For 15 crystals of four elements, the formation energy, density and volume per atom were obtained from PBEsol calculations in VASP and are collected in the following table. The values of the mean atomic mass follow from the formula of each crystal and are not computed quantities.

| crystal | structure | formation energy (eV/atom) | mean atomic mass (u) | density (g/cm³) | volume per atom (Å³) |
|---|---|---|---|---|---|
| NiCu4Au3Sn4 | Amm2 | −0.12 | 114.89 | 11.3 | 16.943 |
| AlIn3SbP3 | Pmm2 | −0.20 | 73.27 | 4.7 | 26.157 |
| YGa2In3N6 | Amm2 | −0.23 | 54.74 | 7.6 | 11.971 |
| AlGa5P3N3 | Cm | −0.43 | 42.55 | 4.7 | 15.093 |
| MgHg2Se2S | P3m1 | −0.46 | 102.58 | 8.0 | 21.346 |
| Sr2TiMoTe6 | P-3m1 | −0.72 | 108.47 | 6.2 | 28.887 |
| NaLi2LaBi2 | P-3m1 | −0.73 | 98.96 | 6.5 | 25.152 |
| NbCrMo2N4 | P-6m2 | −0.79 | 49.10 | 8.5 | 9.541 |
| Al5CoNi2Rh2 | C2/m | −0.80 | 51.70 | 7.0 | 12.300 |
| Al3Ga2BN6 | P31m | −1.11 | 26.27 | 4.4 | 9.847 |
| MoPbSeO3 | Amm2 | −1.26 | 71.69 | 6.6 | 18.110 |
| Al2Ga3Bi3O12 | R3 | −1.90 | 54.10 | 7.2 | 12.446 |
| Cs2AgPdF6 | Fm-3m | −1.92 | 59.41 | 5.9 | 16.812 |
| Mg2HfGeO6 | Cm | −2.66 | 39.57 | 6.0 | 10.943 |
| Sr2TiFeO6 | P4/mmm | −2.69 | 37.49 | 5.5 | 11.245 |

A tendency for the mean atomic mass to be higher in crystals whose volume per atom is larger can be seen in the table. An exception is found for AlIn3SbP3 and NiCu4Au3Sn4. The volume per atom of AlIn3SbP3 is larger (26.157 Å³ against 16.943 Å³), yet its mean atomic mass is lower (73.27 u against 114.89 u). Likewise, AlGa5P3N3 has a larger volume per atom than YGa2In3N6 (15.093 Å³ and 11.971 Å³, respectively), yet the mean atomic mass of AlGa5P3N3 is lower (42.55 u compared with 54.74 u). The largest volume per atom in the table is found for Sr2TiMoTe6 (28.887 Å³), and the smallest for NbCrMo2N4 (9.541 Å³).